The table below covers 6 crystals that contain germanium and gives the volume per atom and net spin moment per atom of each. PBEsol calculations in VASP supply every value.

```
crystal	structure	volume per atom (Å³)	net moment per atom (μB)
CrGe2S3	Immm	17.7	0.667
NdAu2Ge2	I4/mmm	20.0	0.691
SrEuSi2Ge2	Imm2	22.2	1.130
MnGeTe2	P4/mmm	24.1	0.000
FeGe2Te2Se	P3m1	22.0	0.548
CrGeTe2	Pnnm	24.2	1.001
```

The volume per atom varies without any clear dependence on the net spin moment per atom. CrGeTe2 has the largest volume per atom in the table, at 24.2 Å³, and CrGe2S3 has the smallest, at 17.7 Å³. For the 3 crystals that contain tellurium, the volume per atom averages 23.4 Å³, compared with 20.0 Å³ for the rest.